**Table of maximum zone-centre phonon frequency without LO shift, density of states near the Fermi level and basal-plane Drude plasma energy for crystals of space group I4mm**

Calculations with PBEsol in VASP yield the maximum zone-centre phonon frequency without LO shift, density of states near the Fermi level and basal-plane Drude plasma energy of the 7 crystals of space group I4mm in the table.

| crystal | max. phonon at Γ, no LO shift (cm⁻¹) | DOS within 0.2 eV of the Fermi level (states/eV per atom) | basal-plane Drude plasma energy (eV) |
|---|---|---|---|
| LaRhSi3 | 369.1 | 0.35 | 4.30 |
| AlCoCu | 328.4 | 0.49 | 4.28 |
| SrMg2InGe | 254.8 | 0.28 | 4.66 |
| MgGa3Pt | 240.9 | 0.33 | 7.03 |
| LaGa3Rh | 240.8 | 0.60 | 5.33 |
| SrMg2ZnIn | 233.8 | 0.61 | 6.05 |
| BaGa3Pt | 185.6 | 0.49 | 5.48 |

No crystal in the table exceeds the basal-plane Drude plasma energy of MgGa3Pt (7.03 eV), and none falls below that of AlCoCu (4.28 eV). Where the maximum zone-centre phonon frequency without LO shift is higher, the basal-plane Drude plasma energy is mostly lower. The tendency does not hold for MgGa3Pt and BaGa3Pt: the maximum zone-centre phonon frequency without LO shift of MgGa3Pt is higher (240.9 cm⁻¹ against 185.6 cm⁻¹), but its basal-plane Drude plasma energy, 7.03 eV, is higher than that of BaGa3Pt, 5.48 eV. The mean basal-plane Drude plasma energy is 5.95 eV for the 3 crystals that contain gallium and 4.82 eV for all others. Nearly equal in maximum zone-centre phonon frequency without LO shift (240.9 cm⁻¹ and 240.8 cm⁻¹), MgGa3Pt and LaGa3Rh differ clearly in basal-plane Drude plasma energy (7.03 eV and 5.33 eV).